# Crystals of four elements compared by elastic constant C33, elastic constant C12 and Poisson's ratio

This entry covers 7 crystals of four elements. Their elastic constant C33, elastic constant C12 and Poisson's ratio were calculated with SevenNet-l3i5, using SevenNet 0.13.0.

| crystal | C33 (GPa) | C12 (GPa) | Poisson's ratio |
|---|---|---|---|
| BaCaNb2O6 (P4/mmm) | 321 | 96.1 | 0.335 |
| AlInFe2Co4 (P4/nmm) | 233 | 107.5 | 0.367 |
| Lu6AlGaO12 (R-3) | 221 | 104.8 | 0.309 |
| ScTiGa2O6 (R3) | 220 | 162.0 | 0.342 |
| LaGd2YO6 (P3m1) | 149 | 131.4 | 0.378 |
| CaSnBi2O6 (R-3) | 122 | 66.2 | 0.261 |
| GaInCdSe4 (I-4) | 43 | 23.2 | 0.278 |

Crystals with a higher Poisson's ratio mostly have a higher elastic constant C12 as well. The tendency has exceptions. BaCaNb2O6 and Lu6AlGaO12 do not fit the tendency. The Poisson's ratio is 0.335 for BaCaNb2O6 and 0.309 for Lu6AlGaO12. The elastic constant C12 is 96.1 GPa for BaCaNb2O6 and 104.8 GPa for Lu6AlGaO12, so the elastic constant C12 of BaCaNb2O6 is lower. The highest Poisson's ratio here is 0.378, for LaGd2YO6. The lowest is 0.261, for CaSnBi2O6.